The values of minimum direct gaps in this table are calculated, not measured. They come from LDA (VWN) runs in FLEUR MaX-R8.1 for 9 crystals that contain tin. The geometries used here come from an earlier relaxation with PBE+D3(BJ). The column of mean atomic mass comes from the formula, not from the calculations.

| crystal | structure | mean atomic mass (u) | minimum direct gap (eV) |
|---|---|---|---|
| SnSeS | I2_12_12_1 | 76.58 | 1.077 |
| TiSnS4 | P-3m1 | 49.14 | 0.462 |
| ZrSnSeS3 | P3m1 | 64.18 | 1.169 |
| Sn3SeS5 | P3m1 | 66.16 | 1.000 |
| HfSnS4 | P-3m1 | 70.91 | 1.447 |
| Sn4Se3S5 | P3m1 | 72.67 | 0.755 |
| HfSnSe4 | P-3m1 | 102.18 | 0.823 |
| CdSnO2 | I4mm | 65.78 | 0.857 |
| ZrSnS4 | P-3m1 | 56.36 | 1.381 |

These data show no clear trend of mean atomic mass with minimum direct gap. In the series TiSnS4 0.462 eV, ZrSnS4 1.381 eV, HfSnS4 1.447 eV, one element moves down its group of the periodic table. The minimum direct gap rises at each step.